Below are Debye temperature, volume per atom, Poisson's ratio and formation energy of 10 crystals that contain silicon. All values were calculated with r2SCAN in the unnamed plane-wave code.

```
crystal,elastic Debye temperature (K),volume per atom (Å³),Poisson's ratio,formation energy (eV/atom)
Cu2HgSiTe4 (I-42m),212.0,28.01,0.305,-0.1504
Cu4SiGeTe6 (Cm),234.7,26.43,0.301,-0.1147
ZnAlGaSiAs4 (I-4),377.2,22.14,0.241,-0.4100
Si3Ge (P3m1),547.8,20.71,0.208,0.0230
Si7Ge (Pm),594.6,20.43,0.213,0.0173
Si7C (Pm),704.8,17.33,0.214,0.1707
Hf3TaSiC (Aem2),401.7,15.96,0.220,-0.4577
ScGaSi2O7 (C2),668.1,10.83,0.310,-2.9870
SnSiO4 (P-42_1m),753.6,9.81,0.258,-2.2569
MgZnSi2O6 (R3),789.8,8.87,0.278,-2.6707
```

Where the Poisson's ratio is higher, the formation energy is usually lower. The trend fails for Cu2HgSiTe4 against SnSiO4. Poisson's ratio: 0.305 and 0.258. Formation energy: −0.1504 eV/atom and −2.2569 eV/atom. So Cu2HgSiTe4 has the higher Poisson's ratio, yet its formation energy is higher.